## Computed maximum zone-centre phonon frequency without LO shift, Young's modulus and density for crystals that contain palladium

For 17 crystals that contain palladium we calculated the maximum zone-centre phonon frequency without LO shift, Young's modulus and density with MACE-MPA-0, using MACE. The results are collected in the table below.

| crystal | max. phonon at Γ, no LO shift (cm⁻¹) | Young's modulus (GPa) | density (g/cm³) |
|---|---|---|---|
| NiPd2Si6 (Immm) | 315 | 66.8 | 5.267 |
| NiPdGe (Pmn2_1) | 241 | 72.2 | 9.559 |
| MgTiPd2 (P4/mmm) | 249 | 73.1 | 7.266 |
| TiCdPd2 (P4/mmm) | 196 | 87.7 | 9.095 |
| La2Al4Ag3Pd3 (Amm2) | 323 | 101.9 | 7.238 |
| NiPd3Ge4 (Pm) | 224 | 110.2 | 8.781 |
| Pd2Si (antifluorite) | 293 | 120.5 | 8.496 |
| Pd3PtSi3Ge (Pm) | 326 | 149.8 | 9.145 |
| CoPd3Si4 (Pm) | 355 | 171.0 | 7.299 |
| MnFePdPt (Pmmm) | 224 | 189.7 | 11.882 |
| Co2PdPtSi4 (Pm) | 403 | 206.9 | 8.303 |
| Co3Ni2Pd5 (Cmmm) | 208 | 210.7 | 10.263 |
| Ni2PdPt (Pmmm) | 220 | 213.0 | 13.069 |
| MnFe2Ni6Pd3 (Pm) | 248 | 214.9 | 9.224 |
| CoNi6Pd (Pmm2) | 270 | 215.4 | 9.305 |
| CoPdPt (I4mm) | 215 | 231.2 | 14.054 |
| CoNi6Pd (P4/mmm) | 255 | 247.4 | 9.286 |

In most rows, a higher maximum zone-centre phonon frequency without LO shift is paired with a lower density. Treat this as a tendency, not a rule. A counterexample: Pd3PtSi3Ge (maximum zone-centre phonon frequency without LO shift 326 cm⁻¹, density 9.145 g/cm³) and MgTiPd2 (maximum zone-centre phonon frequency without LO shift 249 cm⁻¹, density 7.266 g/cm³). The maximum zone-centre phonon frequency without LO shift of Pd3PtSi3Ge is higher, yet its density is higher. NiPdGe and TiCdPd2 are a further exception. The maximum zone-centre phonon frequency without LO shift is higher for NiPdGe (241 cm⁻¹) than for TiCdPd2 (196 cm⁻¹), but the density does not follow, since 9.559 g/cm³ for NiPdGe is higher than 9.095 g/cm³ for TiCdPd2. The density spans a range from 5.267 g/cm³ for NiPd2Si6 up to 14.054 g/cm³ for CoPdPt. With almost equal maximum zone-centre phonon frequency without LO shift, 224 cm⁻¹ for NiPd3Ge4 and 220 cm⁻¹ for Ni2PdPt, the two crystals still differ clearly in density, at 8.781 g/cm³ and 13.069 g/cm³. Group the rows into the 5 crystals that contain platinum and the rest. The first group has a mean density of 11.291 g/cm³, the second a mean of 8.423 g/cm³.